We calculated the formation energy, density and mean nearest-neighbour distance of 16 crystals of space group Pmm2 that contain oxygen with SevenNet-0, running the calculations in SevenNet. The table gathers the results. Note the difference in origin: the mean atomic mass follows from the formula, not from the calculations.

| crystal | mean atomic mass (u) | formation energy (eV/atom) | density (g/cm³) | mean nearest-neighbour distance (Å) |
|---|---|---|---|---|
| Sr2ZrTiO6 | 41.03 | -3.1922 | 4.92 | 2.0922 |
| KScHf2O6 | 53.70 | -3.1507 | 6.18 | 2.0794 |
| KLaTi2O6 | 36.97 | -3.0943 | 4.97 | 2.0664 |
| ZrHf2GeO8 | 54.07 | -2.8873 | 8.02 | 2.0253 |
| BaZr2PbO6 | 62.30 | -2.8621 | 6.73 | 2.2073 |
| BaZr2GeO6 | 48.84 | -2.8028 | 5.38 | 2.1281 |
| LiTi2AlO6 | 22.57 | -2.7612 | 2.79 | 1.8034 |
| Sr2TiSnO6 | 43.78 | -2.7008 | 5.51 | 2.1078 |
| KLiTa2O6 | 50.39 | -2.6917 | 6.47 | 2.0381 |
| NaLiTa2O6 | 48.78 | -2.6781 | 6.38 | 2.0144 |
| RbLiTa2O6 | 55.03 | -2.6416 | 6.93 | 2.0416 |
| CsLiTa2O6 | 59.77 | -2.6267 | 5.17 | 1.9928 |
| ZrHfPb2O6 | 78.01 | -2.5303 | 8.70 | 2.1483 |
| K2Al2TeSO2 | 40.48 | -1.5201 | 2.95 | 2.2193 |
| TiHClO | 25.08 | -1.3987 | 3.15 | 1.6689 |
| KTlSeO | 84.61 | -0.7670 | 4.96 | 2.4482 |

Of all the crystals listed, KTlSeO has the highest formation energy and Sr2ZrTiO6 the lowest formation energy, with -0.7670 eV/atom and -3.1922 eV/atom. The mean atomic mass and the formation energy do not follow each other in any clear way across these crystals. In NaLiTa2O6 -2.6781 eV/atom, KLiTa2O6 -2.6917 eV/atom, RbLiTa2O6 -2.6416 eV/atom, CsLiTa2O6 -2.6267 eV/atom, a single element moves down its group at each step, yet the formation energy goes up at some steps and down at others.